The table summarizes the distance to the site's neighbours and change in volume per atom computed for 10 point defects in crystals that contain cadmium, using the PET-OMat-S method as implemented in UPET.

| crystal | crystal structure | defect | mean distance to neighbours (Å) | change in volume (%) |
|---|---|---|---|---|
| CdSe | wurtzite | 6.25% Zn | 2.517 | -1.416 |
| Zn2CdO3 | P3m1 | Mg-doped, cell of 36 atoms | 2.018 | -0.040 |
| MgCdTeS | P3m1 | 11.1% Ag, +1% biaxial strain in the (0001) plane | 2.710 | -0.296 |
| MgCdS2 | R3m | As-doped, cell of 28 atoms | 2.579 | 1.578 |
| CdHgTeS | Pmm2 | 12.5% Au, +2% biaxial strain in the (001) plane | 2.687 | -0.639 |
| Cd3SeS2 | I-4m2 | P-doped, cell of 30 atoms | 2.501 | -0.449 |
| Cd2TeSe | P-4m2 | V-doped, cell of 32 atoms | 2.603 | -0.989 |
| Cd2SnO4 | Imma | In-doped, cell of 28 atoms | 2.161 | 0.261 |
| MgCdTe2 | P3m1 | 25% In | 2.954 | 2.011 |
| Mg2ZnCd3Te6 | C222 | 16.7% Sb | 2.781 | 0.047 |

The largest distance to the site's neighbours is found for MgCdTe2 with 25% In (2.954 Å), the smallest for Mg-doped Zn2CdO3 (2.018 Å). For the crystals considered here, change in volume per atom and distance to the site's neighbours vary largely independently of each other. The 5 crystals that contain tellurium show a mean distance to the site's neighbours of 2.747 Å, compared with 2.355 Å for the remaining ones.